For 9 crystals that contain hydrogen, minimum direct gaps were computed using r2SCAN in VASP 6.6.1, and the results are collected below. Structures used here were first relaxed at the PBE level. Mean atomic mass follows from the chemical formula alone and is given for comparison.

\begin{tabular}{lrrr}
\hline
crystal & structure & minimum direct gap (eV) & mean atomic mass (u) \\
\hline
NaHO & Cmcm & 3.418 & 13.3 \\
Na3AsH6O7 & R3 & 4.609 & 15.4 \\
RbLi2H3 & P-3m1 & 2.904 & 17.1 \\
CaHF & half-Heusler & 5.545 & 20.0 \\
GaHO2 & P2\_13 & 3.077 & 25.7 \\
K2HCl & R-3m & 4.597 & 28.7 \\
InHF2 & P4/mmm & 2.854 & 38.5 \\
AlTlH4 & I4/mcm & 0.376 & 39.2 \\
AlTlH4 & C2/c & 1.865 & 39.2 \\
\hline
\end{tabular}

Broadly, where the minimum direct gap is larger, the mean atomic mass is lower. Compare CaHF with NaHO. The minimum direct gap of CaHF is 5.545 eV, that of NaHO 3.418 eV, and yet the mean atomic mass of CaHF (20.0 u) is higher than that of NaHO (13.3 u). Between AlTlH4 (I4/mcm) (0.376 eV) and CaHF (5.545 eV) lies the whole spread of minimum direct gap in this table.